**Computed minimum optical phonon frequency and elastic constant C13 of crystals of three elements**

The table lists 8 crystals of three elements. For each, the minimum optical phonon frequency and elastic constant C13 come from PET-MAD-S 1.6 calculations run in UPET.

```
crystal,min. optical phonon at Γ (cm⁻¹),C13 (GPa)
ScTiH4 (R-3m),215.03,59.2
Li2CuN (P3m1),106.53,28.3
TiIr2W (P4/mmm),85.78,145.4
Cu3AsS4 (I-42m),78.66,66.9
Cu9Au2Pt (P-3m1),69.33,83.2
BaHfS3 (P3m1),68.40,49.1
HfPdGe (P4/nmm),57.19,107.8
CdHg4S5 (R3m),16.69,41.4
```

For this set, the elastic constant C13 and the minimum optical phonon frequency appear unrelated. The minimum optical phonon frequency ranges from 16.69 cm⁻¹ for CdHg4S5 to 215.03 cm⁻¹ for ScTiH4.